For 13 crystals of space group R-3m I computed the effective electron mass and band gap with PBE in SIESTA, and the results are collected in the table below. The crystal structures were relaxed beforehand with PBEsol.

```
crystal     electron mass (mₑ)  band gap (eV)
ZrSn3S8                    0.4          0.597
YScGa2N4                   0.3          0.660
CrAgS2                     0.5          0.782
CrCuS2                     0.8          0.796
Li2TaCo3O8                 1.1          0.861
Rb4PdPt                    0.4          0.876
HfSn3O8                    0.2          1.090
Al4C3                      0.3          1.279
Sc2AlInN4                  0.5          1.351
ScAl2InN4                  0.5          1.483
KLuS2                      0.5          2.152
Zn2Al3InO8                 0.3          2.942
ScZn2Al3O8                 0.4          3.743
```

Sorting by band gap tells little about the effective electron mass here, as the two do not appear to be related. Looking at the band gap, the extremes are ScZn2Al3O8 at 3.743 eV and ZrSn3S8 at 0.597 eV. One thing to bear in mind is that PBE usually gives band gaps that are smaller than measured. Whether all of these crystals can actually be made is not something these calculations can answer, and some have so far existed only on paper.